**On the maximum gap near the Fermi level and substitution energy of tantalum-doped crystals that contain sulfur**

The table below lists the maximum gap near the Fermi level and substitution energy of 8 tantalum-doped crystals that contain sulfur, all calculated at the PBE+D3(BJ) level with VASP.

```
crystal   crystal structure                      defect  max. gap near the Fermi level (eV)  substitution energy (eV)
Mo4Se3S5               P3m1  Ta-doped, cell of 36 atoms                               0.304                      −0.7
WSeS                   P3m1  Ta-doped, cell of 36 atoms                               0.489                      −1.0
W4Se3S5                P3m1  Ta-doped, cell of 36 atoms                               0.306                      −0.6
MoS2               P6_3/mmc  Ta-doped, cell of 24 atoms                               0.555                      −0.5
TiSn2S6               P-3m1  Ta-doped, cell of 36 atoms                               0.380                       0.7
WMoTe2S2              P-6m2  Ta-doped, cell of 24 atoms                               0.396                      −1.3
HfSeS                  P3m1  Ta-doped, cell of 27 atoms                               0.235                       2.0
WMo3S8                 Pmm2  Ta-doped, cell of 24 atoms                               0.619                      −0.5
```

Within this table, the maximum gap near the Fermi level and the substitution energy show no clear relation to one another. The 4 crystals that contain tungsten have a mean substitution energy of −0.8 eV, the remainder one of 0.4 eV. In what follows the defects carry no charge, and the pure elements serve as the reference for atoms added or removed.